# Calculated volume per atom and density of states near the Fermi level of crystals that contain tantalum

This table contains calculated volume per atom and density of states near the Fermi level for 8 crystals that contain tantalum. Method: r2SCAN. Program: VASP. The mean atomic mass is not a calculated result. It follows from the chemical formula.

```json
[
  {"crystal": "TaNb2Al2W3", "structure": "C2", "volume per atom (Å³)": 16.33, "DOS within 0.2 eV of the Fermi level (states/eV per atom)": 0.95, "mean atomic mass (u)": 122},
  {"crystal": "Ta4W5", "structure": "P-3m1", "volume per atom (Å³)": 16.74, "DOS within 0.2 eV of the Fermi level (states/eV per atom)": 0.66, "mean atomic mass (u)": 183},
  {"crystal": "Ta3NbMo4", "structure": "P4/mmm", "volume per atom (Å³)": 16.68, "DOS within 0.2 eV of the Fermi level (states/eV per atom)": 0.66, "mean atomic mass (u)": 127},
  {"crystal": "TaPtGe", "structure": "P4/nmm", "volume per atom (Å³)": 17.02, "DOS within 0.2 eV of the Fermi level (states/eV per atom)": 0.64, "mean atomic mass (u)": 150},
  {"crystal": "Ta4N", "structure": "Pm-3m", "volume per atom (Å³)": 15.66, "DOS within 0.2 eV of the Fermi level (states/eV per atom)": 0.60, "mean atomic mass (u)": 148},
  {"crystal": "Ta2Cu3Ag", "structure": "P3m1", "volume per atom (Å³)": 15.07, "DOS within 0.2 eV of the Fermi level (states/eV per atom)": 0.60, "mean atomic mass (u)": 110},
  {"crystal": "ZrTa2C3", "structure": "I4/mmm", "volume per atom (Å³)": 11.71, "DOS within 0.2 eV of the Fermi level (states/eV per atom)": 0.29, "mean atomic mass (u)": 82},
  {"crystal": "TaNb4N5", "structure": "Cm", "volume per atom (Å³)": 10.85, "DOS within 0.2 eV of the Fermi level (states/eV per atom)": 0.07, "mean atomic mass (u)": 62}
]
```

TaNb4N5 has the smallest volume per atom in the table, at 10.85 Å³. The largest volume per atom, 17.02 Å³, is found for TaPtGe. Where the mean atomic mass is higher, the volume per atom is mostly larger as well. Against the trend, Ta4W5, although its mean atomic mass (183 u) is higher than that of TaPtGe (150 u), has a volume per atom of 16.74 Å³, which is smaller than the 17.02 Å³ of TaPtGe.